## Calculated minimum direct gaps for crystals that contain antimony

For 14 crystals that contain antimony I calculated the minimum direct gaps with G0W0@PBE, using ABINIT. The results are in the table. Before these calculations I had relaxed all crystal structures with PBE. The mean atomic mass needs no calculation beyond the formula itself.

```
crystal                mean atomic mass (u)  minimum direct gap (eV)
SbF3 (Fm-3m)                           44.7                      4.8
SrMg2Sb2 (P-3m1)                       76.0                      2.1
B3SbAsP (P3m1)                         43.3                      1.9
Na2SbH2Cl (Pm)                         34.2                      1.8
Ca3SbAs (Pmm2)                         63.4                      1.6
AlSb2AsP2 (P3m1)                       67.9                      1.4
Li3LaSbP (P3m1)                        52.1                      1.4
Al2SbAs (P-4m2)                        62.7                      1.1
TaFeSb (half-Heusler)                 119.5                      1.1
Al3Sb2As (P3m1)                        66.6                      0.8
InAlSb2 (P3m1)                         96.3                      0.7
NbFeSb (half-Heusler)                  90.2                      0.6
YGaSb2 (P3m1)                         100.5                      0.6
K2Sn2SbP (P3m1)                        78.1                      0.4
```

The minimum direct gap ranges from 0.4 eV for K2Sn2SbP to 4.8 eV for SbF3. Sorting by mean atomic mass roughly reverses the order by minimum direct gap, since higher mean atomic masses tend to come with smaller minimum direct gaps. An exception is SrMg2Sb2: its mean atomic mass is higher than that of Li3LaSbP (76.0 u against 52.1 u), yet its minimum direct gap is larger (2.1 eV against 1.4 eV). Whether every crystal here can actually be made is not something these calculations show. Some are only known on paper.